Table of heat capacity at 300 K, transverse speed of sound and density of states near the Fermi level for crystals that contain aluminium

We consider 9 crystals that contain aluminium. Their heat capacity at 300 K, transverse speed of sound and density of states near the Fermi level were calculated with VASP at the r2SCAN level and are listed below.

\begin{tabular}{lrrrr}
\hline
crystal & structure & isobaric heat capacity at 300 K (J/(K·mol of atoms)) & transverse speed of sound (km/s) & DOS within 0.2 eV of the Fermi level (states/eV per atom) \\
\hline
TiAl & P4/mmm & 22.9 & 4.503 & 0.796 \\
VAl & Cmmm & 22.3 & 4.115 & 0.576 \\
Al3Ni5 & Cmmm & 22.8 & 3.557 & 0.468 \\
AlNi & CsCl type & 22.8 & 3.724 & 0.397 \\
Al2Pd & antifluorite & 23.3 & 2.724 & 0.370 \\
Al3Pd5 & Cmmm & 24.0 & 2.798 & 0.332 \\
Al3Pt5 & Cmmm & 24.1 & 2.336 & 0.294 \\
Al2Cu & antifluorite & 22.9 & 3.922 & 0.270 \\
TiAlN2 & P4/mmm & 17.9 & 6.458 & 0.260 \\
\hline
\end{tabular}

The heat capacity at 300 K and the transverse speed of sound tend to move in opposite directions: where the heat capacity at 300 K is higher, the transverse speed of sound is usually lower. Compare TiAl with Al3Ni5. The heat capacity at 300 K is higher for TiAl (22.9 J/(K·mol of atoms), against 22.8 J/(K·mol of atoms)), while the transverse speed of sound of TiAl is higher (4.503 km/s, against 3.557 km/s). Of the crystals listed, Al3Pt5 has the highest heat capacity at 300 K, 24.1 J/(K·mol of atoms), and TiAlN2 the lowest, 17.9 J/(K·mol of atoms).